Here we have 11 crystals that contain iron. Their maximum atomic spin moments were computed with LDA, using SIESTA. Unlike the other columns, the mean atomic mass needs no calculation, since the formula fixes it.

| crystal | structure | mean atomic mass (u) | max. spin moment of an atom (μB) |
|---|---|---|---|
| YFe5 | P6/mmm | 61.36 | 1.88 |
| Fe4Co3Pt | Im-3m | 74.41 | 2.67 |
| MnFe | CsCl type | 55.39 | 1.65 |
| FeCoNiW | Cmme | 89.33 | 1.49 |
| Fe4CoNiPt2 | R3m | 91.40 | 2.92 |
| Ba3FeN3 | P6_3/m | 72.84 | 1.39 |
| MnFePdPt | Pmm2 | 103.07 | 3.29 |
| Fe3Co2Ni2W | Cmm2 | 73.33 | 2.04 |
| FeN | I4/mmm | 34.93 | 1.69 |
| Fe2CoNi | Pmmm | 57.33 | 1.90 |
| LiFePO4 | Pnma | 22.54 | 3.57 |

In this table, the maximum atomic spin moment and the mean atomic mass show no clear relation to each other. The 3 crystals that contain platinum have a mean maximum atomic spin moment of 2.96 μB, and the others one of 1.95 μB. The largest maximum atomic spin moment in the table belongs to LiFePO4 (3.57 μB), the smallest to Ba3FeN3 (1.39 μB).